With vdW-DF-cx in SIESTA, we calculate the formation energy, band gap and density of 7 crystals that contain oxygen and list them below. The column of mean atomic mass needs no calculation. We read it off the formula.

| crystal | formation energy (eV/atom) | band gap (eV) | mean atomic mass (u) | density (g/cm³) |
|---|---|---|---|---|
| LaGaO3 (R-3c) | -2.930 | 3.480 | 51.3 | 7.154 |
| Rb2KCr2AgO8 (P-3m1) | -1.990 | 2.451 | 39.3 | 3.916 |
| Mn2CrO4 (C2/c) | -1.851 | 0.268 | 32.3 | 5.048 |
| LaSc2AlO6 (R3) | -3.703 | 4.339 | 35.2 | 5.086 |
| AlGaO3 (R32) | -2.589 | 3.751 | 28.9 | 5.146 |
| Zr2HfTiO8 (C222) | -3.610 | 2.961 | 44.7 | 5.484 |
| CrFe2O4 (Imma) | -1.642 | 0.000 | 32.5 | 5.310 |

Where the formation energy is higher, the band gap tends to be smaller. AlGaO3 and Zr2HfTiO8 break the tendency. The formation energy is higher for AlGaO3 (-2.589 eV/atom, against -3.610 eV/atom), while the band gap is larger for AlGaO3 (3.751 eV, against 2.961 eV). If we take the 3 crystals that contain chromium, their formation energy averages -1.828 eV/atom. The rest average -3.208 eV/atom. The formation energy ranges from -3.703 eV/atom for LaSc2AlO6 to -1.642 eV/atom for CrFe2O4.